For 9 crystals of space group I4/mmm that contain phosphorus, the formation energy and density of states near the Fermi level were calculated with SIESTA 5.4.2 at the PBE level. The results are given in the table. Unlike the other quantities, the mean atomic mass follows from the composition alone and was not obtained from the calculations.

```
crystal	mean atomic mass (u)	formation energy (eV/atom)	DOS within 0.2 eV of the Fermi level (states/eV per atom)
Mg2InPO2	37.7	-1.5465	0.15
SrFe2P2	52.3	-0.8202	0.51
InCd2PO2	67.1	-0.5334	0.15
Zn2InPO2	51.4	-0.7642	0.17
LiCu2P2	39.2	-0.2931	0.20
TaNb2P3	76.6	-0.5978	0.77
CsMn2P2	60.9	-0.5465	0.64
Si2P2O	26.8	-0.6027	0.23
BaNi2P2	63.3	-0.8354	0.75
```

Within this table, the formation energy shows no recognisable trend with the mean atomic mass.